# Calculated density of states near the Fermi level and net spin moment per atom of crystals of three elements

The table below lists the density of states near the Fermi level and net spin moment per atom of 9 crystals of three elements, as calculated with PBEsol in VASP 6.6.1. It should be kept in mind that the mean atomic mass depends only on the formula and is not a computed result.

```
crystal    structure  DOS within 0.2 eV of the Fermi level (states/eV per atom)  net moment per atom (μB)  mean atomic mass (u)
LaGdNi4        F-43m                                                       0.49                      1.18                 88.49
MnFe4Co3          Pm                                                       0.95                      2.16                 56.89
Mn3Fe3Sn2      P-6m2                                                       0.78                      1.39                 71.22
Mn3Fe2Pt       P-3m1                                                       0.83                      1.83                 78.60
TiTaO4         I-4m2                                                       0.66                      0.11                 48.80
Co3Cu3Sn2       R-3m                                                       1.06                      0.41                 75.61
Gd2AuAs4       P-4m2                                                       0.48                      1.96                115.88
Fe4CoPd5      P4/mmm                                                       0.78                      1.51                 81.44
Co3Pt2Re3      P-6m2                                                       0.97                      0.32                140.70
```

For the crystals listed here, the net spin moment per atom cannot be predicted from the density of states near the Fermi level in any clear way. The 4 crystals that contain iron have a mean net spin moment per atom of 1.72 μB, whereas the mean for the others is 0.80 μB. The largest net spin moment per atom in the table is found for MnFe4Co3, at 2.16 μB, and the smallest net spin moment per atom for TiTaO4, at 0.11 μB.